Calculated change in volume per atom, maximum gap near the Fermi level and distance to the site's neighbours of point defects in crystals that contain potassium

For 9 point defects in crystals that contain potassium, the change in volume per atom, maximum gap near the Fermi level and distance to the site's neighbours were calculated with PBEsol in the unnamed plane-wave code and are given in the table.

```
crystal,crystal structure,defect,change in volume (%),max. gap near the Fermi level (eV),mean distance to neighbours (Å)
KY2CuS4,Cmcm,"Cl-doped, cell of 32 atoms",-0.4,0.800,2.862
K4ZnP2,R-3m,"Sr-doped, cell of 28 atoms",-1.2,0.906,3.584
K2PtCl4,P4/mmm,"Pd-doped, cell of 28 atoms",0.0,1.481,2.295
KSrCO3F,P-6m2,"P-doped, cell of 42 atoms",4.3,2.343,1.764
K2MgH4,I4/mmm,"Ca-doped, +3.6% biaxial strain in the (001) plane, cell of 63 atoms",-0.2,3.037,2.523
K2BrClO6,R3m,"Se-doped, cell of 40 atoms",-0.3,3.269,1.677
KHF2,I4/mcm,"S-doped, cell of 32 atoms",5.6,3.976,1.578
RbKAs2F12,P-1,"Sb-doped, cell of 32 atoms",2.2,5.132,1.905
RbKAl2F8,Cmmm,"Si-doped, cell of 24 atoms",3.8,6.305,1.762
```

Where the distance to the site's neighbours is larger, the maximum gap near the Fermi level is mostly smaller. Compare Sb-doped RbKAs2F12 with Se-doped K2BrClO6: distance to the site's neighbours 1.905 Å against 1.677 Å, maximum gap near the Fermi level 5.132 eV against 3.269 eV. The distance to the site's neighbours of Sb-doped RbKAs2F12 is larger, yet its maximum gap near the Fermi level is larger. The trend fails for Si-doped RbKAl2F8 and S-doped KHF2 as well: although Si-doped RbKAl2F8 has the larger distance to the site's neighbours of the two (1.762 Å, compared with 1.578 Å for S-doped KHF2), its maximum gap near the Fermi level of 6.305 eV is larger than the 3.976 eV of S-doped KHF2. The largest maximum gap near the Fermi level in the table belongs to Si-doped RbKAl2F8 (6.305 eV), the smallest to Cl-doped KY2CuS4 (0.800 eV). P-doped KSrCO3F (distance to the site's neighbours 1.764 Å) and Si-doped RbKAl2F8 (distance to the site's neighbours 1.762 Å) are close in distance to the site's neighbours but differ clearly in maximum gap near the Fermi level, 2.343 eV against 6.305 eV. Averaged over the 4 crystals that contain fluorine, the maximum gap near the Fermi level is 4.439 eV. For the remaining crystals it is 1.899 eV.